The table lists the effective electron mass and volume per atom of 12 crystals of four elements. All values were calculated with PBEsol in VASP 6.6.1.

| crystal | electron mass (mₑ) | volume per atom (Å³) |
|---|---|---|
| ScAl2GaO6 (I-42m) | 0.674 | 9.3 |
| La2MgTiO6 (P2_1/c) | 2.027 | 12.0 |
| Sr2HfPbO6 (I4/m) | 0.396 | 14.0 |
| Mg2Ge3Sn3O8 (Pm) | 0.429 | 14.1 |
| CaZrPb2O6 (P4mm) | 0.286 | 14.8 |
| BaGe3SnO9 (P-6c2) | 0.375 | 15.3 |
| NbPb2BiO6 (Pmm2) | 0.542 | 16.7 |
| Ga2CuAuS4 (I-4) | 0.079 | 19.5 |
| Ga6SbAsP4 (Pm) | 0.077 | 21.8 |
| Mg5HgSe2S4 (P3m1) | 0.202 | 24.2 |
| Rb2CuSbCl6 (Fm-3m) | 0.361 | 26.4 |
| Al5InSb5As (Pm) | 0.082 | 29.1 |

Where the effective electron mass is larger, the volume per atom is usually smaller. Rb2CuSbCl6 and Ga2CuAuS4 form an exception. Rb2CuSbCl6 has the larger effective electron mass of the two, with 0.361 mₑ against 0.079 mₑ. Its volume per atom, however, is larger, with 26.4 Å³ against 19.5 Å³. The comparison of NbPb2BiO6 with Sr2HfPbO6 also runs against the tendency. The effective electron mass is 0.542 mₑ for NbPb2BiO6 and 0.396 mₑ for Sr2HfPbO6, so it is larger for NbPb2BiO6. The volume per atom is 16.7 Å³ for NbPb2BiO6 and 14.0 Å³ for Sr2HfPbO6, so it is larger for NbPb2BiO6. 7 crystals in the table contain oxygen. Their mean volume per atom is 13.7 Å³. The mean for the other crystals is 24.2 Å³.